**Table of band gap, mean nearest-neighbour distance and ionisation energy for films with (100) faces that contain oxygen**

Below are band gap, mean nearest-neighbour distance and ionisation energy of 9 films with (100) faces that contain oxygen. All values were calculated in the unnamed plane-wave code with r2SCAN.

| crystal | crystal structure | film | band gap (eV) | mean nearest-neighbour distance (Å) | ionisation energy (eV) |
|---|---|---|---|---|---|
| Hf2Ti2TeO7(100) | – | 12 Å, Te at the surface | 0.6 | 1.9726 | 5.24 |
| LaZnPO(100) | P4/nmm | 10.0 Å | 1.2 | 2.3476 | 3.96 |
| GaCuO2(100) | Pna2_1 | 10.7 Å | 0.5 | 1.8473 | 5.09 |
| Lu2Si3N4O3(100) | P-42_1m | 3.8 Å | 3.0 | 1.7620 | 5.39 |
| HgSO4(100) | Pmn2_1 | 16.4 Å | 1.9 | 1.6099 | 7.84 |
| CdSn2O3(100) | C2/m | 4.6 Å | 1.1 | 2.0814 | 4.39 |
| Ca2PtO4(100) | Pbam | 11.4 Å | 0.8 | 2.0947 | 4.36 |
| LiGeBO4(100) | I-4 | 6.8 Å | 3.1 | 1.5941 | 5.91 |
| YNbO4(100) | P2_1 | 10.2 Å | 3.3 | 1.9884 | 7.06 |

Of all entries, HgSO4(100) has the highest ionisation energy and LaZnPO(100) the lowest ionisation energy, at 7.84 eV and 3.96 eV. On the whole, the mean nearest-neighbour distance is smaller where the ionisation energy is higher. Compared with GaCuO2(100), YNbO4(100) has the higher ionisation energy (7.06 eV against 5.09 eV), yet its mean nearest-neighbour distance of 1.9884 Å is larger than the 1.8473 Å of GaCuO2(100).